## Formation energy and elastic constant C11 of crystals that contain phosphorus

For 12 crystals that contain phosphorus, the formation energy and elastic constant C11 were calculated at the PET-MAD-S 1.6 level using UPET 0.3.1. The results are collected in the following table.

<table>
<tr><th>crystal</th><th>structure</th><th>formation energy (eV/atom)</th><th>C11 (GPa)</th></tr>
<tr><td>Zr2Hf2PC3</td><td>R-3m</td><td>−1.1897</td><td>366</td></tr>
<tr><td>AlB4As2P3</td><td>R3m</td><td>−0.2324</td><td>260</td></tr>
<tr><td>Au4PbP10</td><td>R3m</td><td>−0.1588</td><td>129</td></tr>
<tr><td>TaWMoP3</td><td>P3m1</td><td>−0.6828</td><td>313</td></tr>
<tr><td>B4PN3</td><td>P-43m</td><td>−0.6058</td><td>563</td></tr>
<tr><td>TaNb2P3</td><td>I4/mmm</td><td>−0.6346</td><td>249</td></tr>
<tr><td>Ga3In2P5</td><td>R3m</td><td>−0.4266</td><td>132</td></tr>
<tr><td>AlGa2AsP2</td><td>P3m1</td><td>−0.5593</td><td>142</td></tr>
<tr><td>AlGa2PN2</td><td>P3m1</td><td>−0.6468</td><td>229</td></tr>
<tr><td>SnP</td><td>P-3m1</td><td>−0.0064</td><td>65</td></tr>
<tr><td>Al3Ga2InP6</td><td>P31m</td><td>−0.5928</td><td>144</td></tr>
<tr><td>K3Li3AsP</td><td>R3m</td><td>−0.5821</td><td>33</td></tr>
</table>

- Crystals with a higher elastic constant C11 tend to have a lower formation energy.
- An exception: AlB4As2P3 has a higher elastic constant C11 than Al3Ga2InP6 (260 GPa and 144 GPa), but the formation energy of AlB4As2P3, −0.2324 eV/atom, is higher than that of Al3Ga2InP6, −0.5928 eV/atom.
- The elastic constant C11 ranges from 33 GPa for K3Li3AsP to 563 GPa for B4PN3.

Whether every crystal in the list can be made is not decided by such calculations. Some of them are purely hypothetical.